For 10 crystals that contain silicon, the densities of states near the Fermi level were calculated with RPBE in VASP. The values are given below. The calculations used structures previously relaxed with PBEsol. The column of mean atomic mass was obtained from the formula alone.

| crystal | structure | DOS within 0.2 eV of the Fermi level (states/eV per atom) | mean atomic mass (u) |
|---|---|---|---|
| TiPtSi4 | Amm2 | 0.510 | 59.2 |
| Ti2Ni2Si3Ge | Pm | 0.569 | 46.3 |
| TiSi2 | Fddd | 0.366 | 34.7 |
| TiNiSi2 | Pmn2_1 | 0.362 | 40.7 |
| Hf2TiNbSi4 | Pmmm | 0.521 | 76.3 |
| HfPtSi4 | Amm2 | 0.472 | 81.0 |
| PdPtSiGe | P2_1/m | 0.254 | 100.6 |
| ZrPtSi4 | Amm2 | 0.468 | 66.4 |
| TiNbSi4 | F222 | 0.257 | 42.2 |
| Ti3Co2NiSi3 | Amm2 | 0.747 | 44.9 |

The density of states near the Fermi level of Ti3Co2NiSi3, 0.747 states/eV per atom, is the highest density of states near the Fermi level in the table. At the other end stands PdPtSiGe with 0.254 states/eV per atom. No clear relation between the mean atomic mass and the density of states near the Fermi level is seen in this table. Split by whether they contain nickel, the crystals give mean densities of states near the Fermi level of 0.559 states/eV per atom (3 crystals) and 0.407 states/eV per atom (the rest). The density of states near the Fermi level is not monotonic down the group in TiPtSi4 0.510 states/eV per atom, ZrPtSi4 0.468 states/eV per atom, HfPtSi4 0.472 states/eV per atom. Whether each of these crystals can actually be made is not established by such calculations, and some are known only on paper.